## Table of band gaps for crystals of two elements

The unnamed code was used with r2SCAN to calculate the band gaps of 6 crystals of two elements. The table gives the results. All structures had first been relaxed with PBE+D3(BJ). The mean atomic mass was worked out from the formula. The calculations did not produce it.

```
crystal  structure  mean atomic mass (u)  band gap (eV)
TiSe2    CdI2 type                  68.6          0.000
CuBr2         C2/m                  74.5          0.000
Se3O4         Pmmm                  43.0          0.000
ZrSe2    CdI2 type                  83.1          0.310
HfSe2    CdI2 type                 112.1          0.582
SnSe2    CdI2 type                  92.2          0.623
```

In most pairs of crystals, the one with the larger band gap also has the higher mean atomic mass. Check SnSe2 and HfSe2 for yourself. SnSe2 has the larger band gap (0.623 eV, against 0.582 eV for HfSe2), yet its mean atomic mass (92.2 u) is lower than that of HfSe2 (112.1 u).